# Values of defect formation energy and density of states near the Fermi level for a set of point defects in crystals that contain molybdenum

Here we have 9 point defects in crystals that contain molybdenum. For each one the table gives the defect formation energy and density of states near the Fermi level. These are calculated values, from rVV10 runs in VASP.

```
crystal	crystal structure	defect	defect formation energy (eV)	DOS within 0.4 eV of the Fermi level (states/eV per atom)
WMoTe4	Pm	W vacancy (site 1 of 2), cell of 23 atoms	1.33	0.5
VMoTe3S	P3m1	Te vacancy (site 1 of 3), cell of 23 atoms	1.12	0.5
Mo4Te5Se3	Pm	Mo-on-Te antisite (site 4 of 5), cell of 24 atoms	3.14	0.5
NbVMo2S8	P-6m2	Nb-on-Mo antisite, cell of 36 atoms	-0.54	0.4
NbMoTe4	P-6m2	Te interstitial, cell of 25 atoms	2.85	0.4
PtMo3Se8	Pmm2	Mo vacancy (site 2 of 3), cell of 23 atoms	1.97	0.3
TiMoSe2S2	P3m1	Se-on-S antisite (next to 3 Mo), cell of 24 atoms	0.47	0.3
NbMoS4	P-6m2	O interstitial, +3% biaxial strain in the (0001) plane, cell of 25 atoms	-0.46	0.3
TiWMo2Te8	Imm2	W interstitial, cell of 25 atoms	1.90	0.3
```

Which crystal has the highest defect formation energy? It is the Mo-on-Te antisite in Mo4Te5Se3, at 3.14 eV. The lowest belongs to the Nb-on-Mo antisite in NbVMo2S8, at −0.54 eV. Now compare density of states near the Fermi level and defect formation energy. In this table there is no clear relation between them. The defect energies refer to exchange of atoms with the pure elements. The defects themselves are neutral.